For 13 crystals that contain tin, the table reports the Young's modulus and elastic constant C44, computed at the SevenNet-l3i5 level in SevenNet.

```
crystal     structure  Young's modulus (GPa)  C44 (GPa)
Sn2Te3Se         R-3m                  20.02          6
In2NiPdSn4      P-3m1                  33.06         15
ZnNiSn2         P-3m1                  58.91         22
Ni3SnPbS2        R-3m                  53.69         28
Si6SnPb         P-42m                  68.51         29
Sr2SnPbO6      P4/mmm                 137.38         30
SiSn        NiAs type                  34.42         30
V6NiSn           Pm-3                  96.94         45
Sc2CdSnO6       P-6m2                  80.07         47
MgSnO3            R32                 183.80         69
Ba2ZrSnO6      P4/mmm                 221.69         85
Ba3Zr2SnO9      P-3m1                 220.33         92
Ba2TiSnO6       Fm-3m                 229.96        101
```

The elastic constant C44 ranges from 6 GPa for Sn2Te3Se to 101 GPa for Ba2TiSnO6. In general, a higher Young's modulus is accompanied by a higher elastic constant C44, with some exceptions. The tendency does not hold for ZnNiSn2 and SiSn. Although the Young's modulus of ZnNiSn2 is higher (58.91 GPa compared with 34.42 GPa), its elastic constant C44, 22 GPa, is lower than that of SiSn, 30 GPa. A further exception concerns Sr2SnPbO6 and Sc2CdSnO6. Sr2SnPbO6 has the higher Young's modulus (137.38 GPa against 80.07 GPa), yet its elastic constant C44 is lower (30 GPa against 47 GPa). The mean elastic constant C44 is 93 GPa for the 3 crystals that contain barium and 32 GPa for the rest of the table.